The following table gives the formation energy and density of states near the Fermi level for 15 crystals of three elements. The values are results of r2SCAN calculations run in the unnamed plane-wave code.

```json
[
  {"crystal": "HfTi3Ge2", "structure": "I4mm", "formation energy (eV/atom)": -0.6725, "DOS within 0.2 eV of the Fermi level (states/eV per atom)": 0.9},
  {"crystal": "CaNiCl3", "structure": "cubic perovskite", "formation energy (eV/atom)": -1.4100, "DOS within 0.2 eV of the Fermi level (states/eV per atom)": 0.3},
  {"crystal": "ZrTi2N3", "structure": "P-3m1", "formation energy (eV/atom)": -1.9005, "DOS within 0.2 eV of the Fermi level (states/eV per atom)": 0.4},
  {"crystal": "NbCu6Mo", "structure": "P4/mmm", "formation energy (eV/atom)": 0.2147, "DOS within 0.2 eV of the Fermi level (states/eV per atom)": 0.4},
  {"crystal": "Ag5PdSn2", "structure": "Pm", "formation energy (eV/atom)": -0.0731, "DOS within 0.2 eV of the Fermi level (states/eV per atom)": 0.3},
  {"crystal": "InCu6Sn", "structure": "Fm-3m", "formation energy (eV/atom)": 0.0513, "DOS within 0.2 eV of the Fermi level (states/eV per atom)": 0.3},
  {"crystal": "ZrRu2Si2", "structure": "I4/mmm", "formation energy (eV/atom)": -0.8417, "DOS within 0.2 eV of the Fermi level (states/eV per atom)": 0.3},
  {"crystal": "Sc6As2S", "structure": "C2/m", "formation energy (eV/atom)": -1.2353, "DOS within 0.2 eV of the Fermi level (states/eV per atom)": 0.9},
  {"crystal": "V2AgSb3", "structure": "P-4m2", "formation energy (eV/atom)": 0.0231, "DOS within 0.2 eV of the Fermi level (states/eV per atom)": 0.3},
  {"crystal": "TaAl2Ni", "structure": "I4/mmm", "formation energy (eV/atom)": -0.0612, "DOS within 0.2 eV of the Fermi level (states/eV per atom)": 0.6},
  {"crystal": "ZrVMo2", "structure": "P2/m", "formation energy (eV/atom)": 0.0902, "DOS within 0.2 eV of the Fermi level (states/eV per atom)": 1.1},
  {"crystal": "Zr3Nb3C4", "structure": "P3m1", "formation energy (eV/atom)": -0.6388, "DOS within 0.2 eV of the Fermi level (states/eV per atom)": 0.6},
  {"crystal": "VRuSi", "structure": "half-Heusler", "formation energy (eV/atom)": -0.3052, "DOS within 0.2 eV of the Fermi level (states/eV per atom)": 1.4},
  {"crystal": "Ti2PdSi2", "structure": "P4/mbm", "formation energy (eV/atom)": -0.8156, "DOS within 0.2 eV of the Fermi level (states/eV per atom)": 0.5},
  {"crystal": "Zn4TeSe3", "structure": "Pm-3m", "formation energy (eV/atom)": -0.4142, "DOS within 0.2 eV of the Fermi level (states/eV per atom)": 0.3}
]
```

Of all crystals listed, NbCu6Mo shows the highest formation energy (0.2147 eV/atom). At the other end of the range stands ZrTi2N3, with −1.9005 eV/atom. Comparing the columns for formation energy and density of states near the Fermi level reveals no consistent trend. Separating out the 3 crystals that contain titanium gives a mean formation energy of −1.1295 eV/atom for this subset and −0.3834 eV/atom for the others.